Below are the calculated density, Debye temperature and elastic constant C13 of 17 crystals of four elements. The calculations used r2SCAN as implemented in VASP 6.6.1. The calculations describe the crystals as given, but they cannot show whether each one can be made, and some have so far existed only on paper.

```
crystal               density (g/cm³)  elastic Debye temperature (K)  C13 (GPa)
Mg4CdSe3S2 (I-4m2)              3.367                         266.20      47.89
Mg2InAgSe4 (I-42m)              4.499                         207.79      44.39
MgCd2Te2Se (P3m1)               4.982                         179.46      29.04
In4GeP2Te (I-42m)               5.163                         245.10      41.71
AlCd2AgSe4 (I-42m)              5.252                         200.09      48.71
ZrSiCN (P4/mmm)                 5.371                         789.35      84.77
In2AgAsSe2 (I-4m2)              5.588                         193.89      45.19
In3AgSb2Te2 (P-4m2)             5.696                         180.10      35.78
BaSrZr2O6 (P4/mmm)              5.731                         560.33      81.20
YSc2InN4 (R-3m)                 5.781                         656.07      94.30
Sr2InSbO6 (P4/mmm)              6.140                         490.15      71.69
In2CuBiSe2 (I-4m2)              6.330                         185.92      41.65
GaIn2Bi2P (I-4m2)               6.520                         198.28      35.73
Sc2FeGe2Sn4 (I4/mmm)            6.645                         260.78      58.33
Al4Co2RhRu (I4/mmm)             7.265                         618.08     124.53
Pb3TeSeS (P3m1)                 7.890                         201.71      37.52
LuBi2ClO4 (P4/mmm)              8.721                         293.39      32.55
```

On the whole, elastic constant C13 and Debye temperature rise together in this table: where the elastic constant C13 is higher, the Debye temperature is mostly higher too. A departure from this pattern is seen for In2AgAsSe2 and LuBi2ClO4. Their elastic constants C13 are 45.19 GPa and 32.55 GPa, so In2AgAsSe2 has the higher elastic constant C13, but the Debye temperatures are 193.89 K and 293.39 K, so the Debye temperature of In2AgAsSe2 is lower. The mean Debye temperature is 205.01 K for the 7 crystals that contain selenium and 429.16 K for all other entries.